Table of surface energy and band gap for films that contain lead

The surface energy and band gap listed here for 10 films that contain lead are calculated values (PBEsol, VASP 6.6.1).

| crystal | crystal structure | film | surface energy (J/m²) | band gap (eV) |
|---|---|---|---|---|
| Sn2PbO3(010) | P2_1/m | 3.9 Å | 0.451 | 1.60 |
| Pb2SeS(100) | P4/nmm | 8.5 Å | 0.333 | 1.02 |
| Pb2TeSe(110) | P4mm | 9.5 Å | 0.252 | 0.45 |
| SnPb2TeSe2(100) | Imm2 | 6.5 Å | 0.496 | 0.00 |
| Ge2SnPb2C(100) | I-4m2 | 4.2 Å | 0.536 | 0.00 |
| MgPb(100) | C2/m | 5.5 Å | 0.461 | 0.00 |
| LiPb(110) | CsCl type | 5.0 Å | 0.518 | 0.00 |
| GeSn2Pb(11-20) | P3m1 | 9.0 Å | 0.346 | 0.00 |
| Si2Ge3Pb(010) | Imm2 | 18.4 Å | 1.046 | 0.00 |
| CrPbO4(010) | Cmmm | 6.7 Å | 0.473 | 0.00 |

The surface energy is highest for Si2Ge3Pb(010) (1.046 J/m²) and lowest for Pb2TeSe(110) (0.252 J/m²). A larger band gap generally goes with a lower surface energy here, though not in every case. An exception: Sn2PbO3(010) has a larger band gap than Pb2TeSe(110) (1.60 eV against 0.45 eV), yet its surface energy is higher (0.451 J/m² against 0.252 J/m²). Averaged over the 3 crystals that contain germanium, the surface energy is 0.643 J/m², against 0.426 J/m² for the rest.